We calculated the band gaps of 11 crystals that contain oxygen with PBE+D4 in VASP and give the results in the table. Before these calculations, the structures had been relaxed with PBEsol. Unlike the other columns, the mean atomic mass comes from the formula, not from the calculations.

```
crystal            band gap (eV)  mean atomic mass (u)
CO2 (P4_12_12)               6.6                    15
CaMgC2O6 (R-3)               5.1                    18
Al2O3 (C2/m)                 4.6                    20
MgZnO2 (P4/mmm)              1.6                    30
GaInO3 (R-3)                 1.8                    47
Zn3CdSO3 (Pm)                0.3                    49
LuAlO3 (P6_3/mmc)            3.8                    50
MgZnCd2Hg2O6 (Cm)            0.0                    68
Mg2CdHg3O6 (R3)              0.0                    72
LaO (rock salt)              0.0                    77
InAuO (P-42m)                0.0                   109
```

Averaged over the 3 crystals that contain cadmium, the band gap is 0.1 eV. Over the rest it is 2.9 eV. Sorting by mean atomic mass roughly sorts by band gap as well, but in the opposite direction. LuAlO3 and MgZnO2 go the other way. Although the mean atomic mass of LuAlO3 is higher (50 u versus 30 u), its band gap of 3.8 eV is larger than the 1.6 eV found for MgZnO2.